The table below lists the elastic constant C44 and lattice parameter a of 14 crystals of space group P3m1, all calculated with GFN1-xTB in tblite.

| crystal | C44 (GPa) | a (Å) |
|---|---|---|
| W2Mo2SeS7 | 9.06 | 3.24 |
| ZrWSe3S | 7.11 | 3.48 |
| Si5Ge3SnC3 | 27.41 | 3.61 |
| Al3AsP2 | 29.73 | 3.93 |
| Al2Ga6As7N | 23.11 | 3.97 |
| Ga3AsP2 | 32.21 | 4.02 |
| SiGe7 | 28.21 | 4.08 |
| AlGa3SbAs3 | 19.08 | 4.09 |
| GaIn2AsP2 | 16.18 | 4.12 |
| AlIn3P4 | 21.12 | 4.13 |
| Ge15Pb | 24.58 | 4.13 |
| SiGe4Sn | 27.81 | 4.14 |
| Si6GeSn5 | 17.67 | 4.19 |
| In3AsP2 | 17.97 | 4.24 |

The highest elastic constant C44 in this table is that of Ga3AsP2, 32.21 GPa, while the lowest is that of ZrWSe3S, 7.11 GPa. For these crystals, the lattice parameter a and the elastic constant C44 do not appear to be related in any clear way. The series Al3AsP2 29.73 GPa, Ga3AsP2 32.21 GPa, In3AsP2 17.97 GPa changes just one element, going down a group of the periodic table. The elastic constant C44, however, goes up at some steps and down at others. The lattice parameter a of GaIn2AsP2 is 4.12 Å, very close to the 4.14 Å of SiGe4Sn. Their elastic constant C44, on the other hand, is quite different, at 16.18 GPa and 27.81 GPa.